The table lists the maximum shift of a host atom and outward shift of the neighbours of 18 point defects in crystals that contain nitrogen, calculated with PBE in VASP.

```
crystal     crystal structure                                                                                      defect  max. shift of a host atom (Å)  mean outward shift of neighbours (Å)
Ga5P4N                    R3m                                                   P vacancy (site 3 of 4), cell of 29 atoms                           0.22                                 -0.12
ScAlN2                   C2/m                Al-on-Sc antisite, +1% biaxial strain in the (11-20) plane, cell of 36 atoms                           0.09                                 -0.09
YSc6InN8                 Cmmm                                    N vacancy (next to 1 In, 4 Sc and 1 Y), cell of 31 atoms                           0.23                                  0.05
Zn2SiGeN4                  Pc                                           Ge-on-Zn antisite (site 1 of 2), cell of 32 atoms                           0.30                                  0.15
Sc2AlGaN4                 R3m                                         N vacancy (next to 3 Al and 3 Ga), cell of 31 atoms                           0.21                                  0.06
YAl2N3                  P-3m1                                                          Al-on-Y antisite, cell of 24 atoms                           0.14                                 -0.13
Si4GeSnN8                  Pm                                                   N vacancy (site 2 of 8), cell of 27 atoms                           1.28                                 -0.01
HfTiN                    Cmmm                                                         Ti-on-Hf antisite, cell of 24 atoms                           0.07                                 -0.05
Si2GeN4                    Pm                                                   N vacancy (site 2 of 8), cell of 27 atoms                           0.39                                 -0.09
HfWN2                     P-6                                            W-on-Hf antisite (6-fold site), cell of 36 atoms                           0.07                                 -0.06
Ti4Al2CN                P-3m1                                                           C-on-N antisite, cell of 32 atoms                           0.01                                  0.01
AlGa4InN6                P3m1                                                   N vacancy (site 2 of 6), cell of 35 atoms                           0.08                                 -0.04
AlGa2N3                 I-4m2                                         N vacancy (next to 2 Al and 2 Ga), cell of 29 atoms                           0.11                                 -0.03
Sc4In3N7                 R-3m                                                  In vacancy (site 2 of 2), cell of 41 atoms                           0.17                                  0.17
Zr2Hf2N3                  R3m                                         N vacancy (next to 3 Hf and 3 Zr), cell of 27 atoms                           0.08                                  0.03
HfTiN2                   Cmmm                                                  Ti vacancy (site 1 of 2), cell of 23 atoms                           0.13                                  0.10
YScGaN3                  P3m1  N vacancy (next to 3 Ga and 3 Y), −3% biaxial strain in the (0001) plane, cell of 23 atoms                           0.06                                  0.04
SiGe2Sn3N8               Imm2                                                         Sn-on-Ge antisite, cell of 28 atoms                           0.13                                  0.10
```

The maximum shift of a host atom and the outward shift of the neighbours did not follow each other in any evident way. The calculations placed the In vacancy in Sc4In3N7 at the top of the range in outward shift of the neighbours, with 0.17 Å, and the Al-on-Y antisite in YAl2N3 at the bottom, with -0.13 Å.